Calculations with PET-MAD-S 1.6 in UPET gave the defect formation energy and maximum shift of a host atom of the 9 point defects in crystals that contain oxygen listed here.

| crystal | crystal structure | defect | defect formation energy (eV) | max. shift of a host atom (Å) |
|---|---|---|---|---|
| Ba2CuHgO4 | P4/mmm | Hg vacancy, cell of 31 atoms | 1.7 | 0.65 |
| Ba2TiNbO6 | P4/mmm | Ti interstitial, cell of 31 atoms | 4.7 | 0.49 |
| SrSnO3 | cubic perovskite | Li interstitial, cell of 41 atoms | -0.3 | 0.36 |
| Si3SnO8 | C2 | Sn-on-Si antisite (site 1 of 2), cell of 24 atoms | 5.0 | 0.34 |
| CsOs2O6 | Fd-3m | Os vacancy, cell of 35 atoms | 4.2 | 0.23 |
| CuO | P4_2/mmc | Cu vacancy, cell of 31 atoms | 1.5 | 0.19 |
| Ag5Pb2O6 | P-31m | Ag vacancy (6-fold site), cell of 25 atoms | 0.5 | 0.07 |
| Ba3TiTa2O9 | P-3m1 | Ti-on-Ta antisite, cell of 45 atoms | -1.5 | 0.04 |
| HfSn3O8 | Cmmm | Hf-on-Sn antisite (site 1 of 2), cell of 24 atoms | -5.6 | 0.02 |

Crystals with a higher defect formation energy mostly had a larger maximum shift of a host atom as well. Against this tendency, the maximum shift of a host atom of the Sn-on-Si antisite in Si3SnO8 (0.34 Å) was smaller than that of the Hg vacancy in Ba2CuHgO4 (0.65 Å), even though its defect formation energy was higher (5.0 eV against 1.7 eV). The comparison of the Os vacancy in CsOs2O6 with the Li interstitial in SrSnO3 gave another exception. The Os vacancy in CsOs2O6 had the higher defect formation energy, at 4.2 eV against -0.3 eV, and yet its maximum shift of a host atom was smaller, at 0.23 Å against 0.36 Å. Of the entries, 3 contain barium. Their mean maximum shift of a host atom was 0.39 Å, compared with 0.20 Å for the others. All defects were treated as neutral. Their energies referred to atoms exchanged with the pure elements.